**Calculated band gap, electron affinity and ionisation energy for films that contain germanium**

Values of band gap, electron affinity and ionisation energy for 15 films that contain germanium follow. They were calculated with HSE06 in VASP. Before these calculations, each structure was relaxed with LDA.

```
crystal,crystal structure,film,band gap (eV),electron affinity (eV),ionisation energy (eV)
Zn2Ge2BiAs3(110),–,"8 Å, Bi at the surface",0.62,4.033,4.7
Ge2SnTe2Se(11-20),P3m1,6.2 Å,0.61,4.140,4.7
Sc2GeTe2Se2(100),Imm2,5.6 Å,1.11,3.678,4.8
Ge5Te4S(010),Cm,6.1 Å,0.73,4.164,4.9
SiGe2(100),Pmn2_1,"7.8 Å, H-capped",1.92,3.029,4.9
Si3Ge(100),C2/m,"18.9 Å, H-capped",1.38,3.612,5.0
Si2Ge2SnC(11-20),P3m1,3.8 Å,1.20,4.082,5.3
ZnGeAs2(110),–,"8 Å, As at the surface",0.94,4.344,5.3
Zn2Ge2As3P(110),–,"8 Å, P at the surface",1.03,4.402,5.4
GeS2(10-10),P3_221,11.5 Å,3.03,3.830,6.9
Cs2GeCl6(111),–,"11 Å, Cs at the surface",3.66,3.841,7.5
CsCuGeCl6(111),–,"11 Å, Cu at the surface",1.23,6.277,7.5
CsAgGeCl6(111),–,"11 Å, Ag at the surface",2.84,5.298,8.1
CsLiGeCl6(111),–,"11 Å, Li at the surface",3.30,5.383,8.7
GeO2(0001),P3_121,5.6 Å,3.61,5.475,9.1
```

The largest band gap belongs to Cs2GeCl6(111), at 3.66 eV. The smallest band gap belongs to Ge2SnTe2Se(11-20), at 0.61 eV. Ionisation energy and band gap tend to rise together. Zn2Ge2As3P(110) is an exception: its ionisation energy is higher than that of SiGe2(100) (5.4 eV against 4.9 eV), yet its band gap is smaller (1.03 eV against 1.92 eV).